### Calculated volume per atom, maximum zone-centre phonon frequency without LO shift, density and minimum optical phonon frequency of crystals of two elements

The table below lists the volume per atom, maximum zone-centre phonon frequency without LO shift, density and minimum optical phonon frequency of 16 crystals of two elements. I calculate all values with SevenNet-l3i5 in SevenNet.

```
crystal  structure  volume per atom (Å³)  max. phonon at Γ, no LO shift (cm⁻¹)  density (g/cm³)  min. optical phonon at Γ (cm⁻¹)
Si3Ge       Pmn2_1                 21.20                                 444.1              3.1                           107.76
TiSi2     fluorite                 17.58                                 314.4              3.3                           264.62
Cu3Au7          C2                 16.48                                 178.2             15.8                            37.32
Al2Mo    CdI2 type                 15.23                                 334.3              5.4                            38.16
ZnPt        P4/mmm                 14.67                                 184.1             14.7                           135.98
MoP      NiAs type                 14.46                                 404.0              7.3                           109.53
FePt        P4/mmm                 14.07                                 213.3             14.8                           127.84
TaCr2     P6_3/mmc                 13.92                                 339.9             11.3                            75.00
ZnO       P4_2/mnm                 13.00                                 541.6              5.2                            48.44
GeC           Pnnm                 12.89                                1008.7              5.5                           109.03
CrSi2       P6_222                 11.89                                 390.8              5.0                           121.17
Sc2O3        P-3m1                 11.30                                 538.5              4.1                           168.88
HfO2      P4_2/nmc                 11.25                                 670.7             10.4                            33.40
Ga2O3        P-3m1                 11.16                                 543.5              5.6                           -40.38
TiO2      P4_2/nmc                 10.15                                 619.8              4.4                            96.80
NbB2        P6/mmm                  9.38                                 794.9              6.8                           336.20
```

The maximum zone-centre phonon frequency without LO shift ranges from 178.2 cm⁻¹ for Cu3Au7 up to 1008.7 cm⁻¹ for GeC. I see a tendency for the volume per atom to be smaller in crystals whose maximum zone-centre phonon frequency without LO shift is higher. Compare Si3Ge with FePt. The maximum zone-centre phonon frequency without LO shift is 444.1 cm⁻¹ for Si3Ge and 213.3 cm⁻¹ for FePt. The volume per atom is 21.20 Å³ and 14.07 Å³. So Si3Ge has the higher maximum zone-centre phonon frequency without LO shift and yet the larger volume per atom. A negative phonon frequency in this table stands for an imaginary frequency. It indicates that the structure does not remain stable in this form.